Calculated Poisson's ratio, volume per atom and longitudinal speed of sound of crystals that contain manganese

We calculated the Poisson's ratio, volume per atom and longitudinal speed of sound of 9 crystals that contain manganese. The calculations used MACE-MPA-0 and were run in MACE.

| crystal | structure | Poisson's ratio | volume per atom (Å³) | longitudinal speed of sound (km/s) |
|---|---|---|---|---|
| MnCoCuPd | Pmm2 | 0.3028 | 13.24 | 5.1 |
| VMnBe | Ama2 | 0.3193 | 10.74 | 6.9 |
| MnFeS2O8 | C2/m | 0.2835 | 12.77 | 5.4 |
| Mn2Ni5 | Immm | 0.2818 | 11.52 | 5.5 |
| Mn3CoIr2Ge6 | Cmmm | 0.2784 | 15.57 | 5.0 |
| Mn2TeS | P-6m2 | 0.2324 | 20.11 | 3.3 |
| MnCdSn2O6 | R3 | 0.3468 | 12.99 | 5.6 |
| Mn2Fe2CoNiPt2 | Pc | 0.2909 | 13.00 | 4.4 |
| MnNi6Sn | P4/mmm | 0.2934 | 12.09 | 5.7 |

As a tendency, the volume per atom is smaller in crystals whose longitudinal speed of sound is higher. MnCoCuPd and Mn2Fe2CoNiPt2 go against this. MnCoCuPd has a higher longitudinal speed of sound (5.1 km/s against 4.4 km/s), yet its volume per atom is larger (13.24 Å³ against 13.00 Å³).